# Mean nearest-neighbour distance and surface energy for a set of films with (001) faces that contain oxygen

Shown below are 7 films with (001) faces that contain oxygen with their mean nearest-neighbour distance and surface energy. All values were calculated with rigid-ion Morse using LAMMPS.

<table>
<tr><th>crystal</th><th>crystal structure</th><th>film</th><th>mean nearest-neighbour distance (Å)</th><th>surface energy (J/m²)</th></tr>
<tr><td>Al2O3(001)</td><td>C2/m</td><td>21.9 Å</td><td>1.73</td><td>2.474</td></tr>
<tr><td>Al4GeO8(001)</td><td>C2/m</td><td>15.2 Å</td><td>1.75</td><td>2.408</td></tr>
<tr><td>GeO2(001)</td><td>Pa-3</td><td>4.8 Å</td><td>1.76</td><td>1.733</td></tr>
<tr><td>TiO2(001)</td><td>I4_1/amd</td><td>9.6 Å</td><td>1.92</td><td>1.311</td></tr>
<tr><td>LiFeO2(001)</td><td>I4_1/amd</td><td>8.1 Å</td><td>2.00</td><td>2.210</td></tr>
<tr><td>Mg4ZnO5(001)</td><td>Immm</td><td>14.8 Å</td><td>2.08</td><td>2.036</td></tr>
<tr><td>MgO(001)</td><td>rock salt</td><td>6.3 Å</td><td>2.11</td><td>1.109</td></tr>
</table>

Of the crystals in the table, MgO(001) has the largest mean nearest-neighbour distance at 2.11 Å, and Al2O3(001) has the smallest, at 1.73 Å. As a rule, a larger mean nearest-neighbour distance goes with a lower surface energy, though the pattern is not strict. The trend does not hold everywhere. Compared with GeO2(001), LiFeO2(001) has a larger mean nearest-neighbour distance (2.00 Å against 1.76 Å), but its surface energy is higher (2.210 J/m² against 1.733 J/m²). Likewise, the surface energy of Mg4ZnO5(001) is higher than that of TiO2(001) (2.036 J/m² and 1.311 J/m²), even though Mg4ZnO5(001) has a larger mean nearest-neighbour distance (2.08 Å and 1.92 Å). Al4GeO8(001) and GeO2(001) have nearly the same mean nearest-neighbour distance (1.75 Å and 1.76 Å) but clearly different values of the surface energy: 2.408 J/m² and 1.733 J/m².